Calculated surface energy and mean nearest-neighbour distance of films that contain tantalum

Listed: surface energy and mean nearest-neighbour distance of 7 films that contain tantalum. All values were calculated with PET-OMat-S in UPET.

| crystal | crystal structure | film | surface energy (J/m²) | mean nearest-neighbour distance (Å) |
|---|---|---|---|---|
| TaCo2Ag(110) | Heusler | 4.3 Å | 1.715 | 2.4857 |
| TaSiC2(11-20) | P3m1 | 6.4 Å | 1.807 | 1.8953 |
| TaWSi3Ge(010) | Amm2 | 9.2 Å | 1.820 | 2.6067 |
| HfTa2Si6(001) | C222 | 19.9 Å | 1.893 | 2.5863 |
| Ta2WSi6(001) | C222 | 13.0 Å | 1.906 | 2.5545 |
| ScTaRu2Si2(100) | Pmn2_1 | 8.0 Å | 2.314 | 2.4800 |
| Ta2AlC(10-10) | P6_3/mmc | 8.0 Å | 2.788 | 2.2872 |

Of all entries, the surface energy is highest for Ta2AlC(10-10), at 2.788 J/m², and lowest for TaCo2Ag(110), at 1.715 J/m². The surface energy does not follow the mean nearest-neighbour distance in any clear way here. Similar mean nearest-neighbour distance, different surface energy: TaCo2Ag(110) has 2.4857 Å and 1.715 J/m², ScTaRu2Si2(100) has 2.4800 Å and 2.314 J/m².